## Surface energy, work function and density of states near the Fermi level for a set of films with (010) faces

This table holds calculated surface energy, work function and density of states near the Fermi level for 7 films with (010) faces. The method is PBE, the program Quantum ESPRESSO 7.5.

```
crystal         crystal structure    film  surface energy (J/m²)  work function (eV)  DOS within 0.2 eV of the Fermi level (states/eV per atom)
NbW2(010)                    Cmmm   4.5 Å                    2.8                 4.5                                                        1.1
Fe4Ni(010)                   Fmmm   8.0 Å                    2.2                 4.8                                                        0.9
VMoGe4(010)                P2_1/m   6.9 Å                    1.6                 4.5                                                        0.8
TiNbO4(010)                  Cmmm  13.6 Å                    0.4                 4.4                                                        0.6
Al2Ni3Sb2(010)                 Cm   9.8 Å                    1.1                 4.6                                                        0.5
MgAl2(010)                   Cmmm  12.6 Å                    0.8                 3.9                                                        0.5
Al3Ag(010)                   C2/m   4.4 Å                    0.9                 4.2                                                        0.4
```

A larger work function tends to go with a higher surface energy. One exception is Al2Ni3Sb2(010). Its work function is larger than that of NbW2(010), 4.6 eV against 4.5 eV, but its surface energy is lower, 1.1 J/m² against 2.8 J/m². For the 3 crystals that contain aluminium, the mean work function is 4.2 eV. For the rest it is 4.5 eV. The largest work function in the table belongs to Fe4Ni(010), 4.8 eV, the smallest to MgAl2(010), 3.9 eV.